## Computed formation energy, bulk modulus and elastic constant C33 for crystals that contain platinum

Using MACE-MPA-0 in MACE, formation energy, bulk modulus and elastic constant C33 were calculated for 11 crystals that contain platinum, and the table gives the results.

```
crystal    structure  formation energy (eV/atom)  bulk modulus (GPa)  C33 (GPa)
AlIn5Pt3        P3m1                     -0.5257                  85      124.1
PdPt3Se8         R-3                     -0.2361                  88      128.6
LaAlPt2Si     P4/nmm                     -1.1168                 106      159.5
SmNiPtSi2       I4mm                     -0.8702                 116      151.5
BaPt4Si4        I4/m                     -0.8534                 137      293.4
NiPtRuSi6       P3m1                     -0.3733                 157      209.0
PdPtSi          P3m1                     -0.6288                 162      165.5
Fe5CoNiPt     P4/mmm                     -0.0269                 170      224.6
Fe2Co3Pt3        R3m                      0.0180                 192      279.4
Co3Cu2Pt3        R3m                      0.0025                 200      302.2
TaAlPt2       P4/mmm                     -0.8140                 229      329.2
```

The bulk modulus and the elastic constant C33 tend to rise together: a crystal whose bulk modulus is higher usually has a higher elastic constant C33. Compare PdPtSi with BaPt4Si4: PdPtSi has the higher bulk modulus, 162 GPa against 137 GPa, and still its elastic constant C33 (165.5 GPa) is lower than that of BaPt4Si4 (293.4 GPa).